Below are 13 crystals that contain iridium. For each one, UPET calculations at the PET-MAD-S 1.6 level give the transverse speed of sound, elastic constant C11 and density shown.

```
crystal     structure  transverse speed of sound (km/s)  C11 (GPa)  density (g/cm³)
ScIrSi3          I4mm                              2.33      152.3             6.64
Al3Ir      Cu3Au type                              2.77      234.9             7.98
NbAl2Ir        P4/mmm                              2.44      253.1             9.34
Ti3In3Ir2       P-62m                              2.49      218.9            10.23
CaHfZnIr        F-43m                              1.58      155.8            10.51
TiAlIrRu         P4mm                              3.23      360.0            10.86
PdIrGe         P4/nmm                              1.86      222.4            13.08
Rh2IrSn        I4/mmm                              2.53      297.4            14.19
NbPtIrRu         P4mm                              2.33      438.2            15.85
CuPtIrRu         P3m1                              2.53      451.6            16.53
TiIr2W         P4/mmm                              2.33      414.6            17.07
IrW7             Pm-3                              2.52      475.9            19.38
PtRhIr2          P4mm                              2.71      473.7            19.69
```

Sort the table by elastic constant C11, and the density mostly increases along with it. The tendency breaks for Al3Ir and CaHfZnIr. With 234.9 GPa against 155.8 GPa, the elastic constant C11 of Al3Ir is higher, yet its density (7.98 g/cm³) is lower than that of CaHfZnIr (10.51 g/cm³). Another exception appears for NbAl2Ir and PdIrGe. The elastic constant C11 of NbAl2Ir is higher than that of PdIrGe, at 253.1 GPa versus 222.4 GPa, but NbAl2Ir has a lower density: 9.34 g/cm³ compared with 13.08 g/cm³. The results do not show whether all of these crystals can be made. Some are known only from calculations.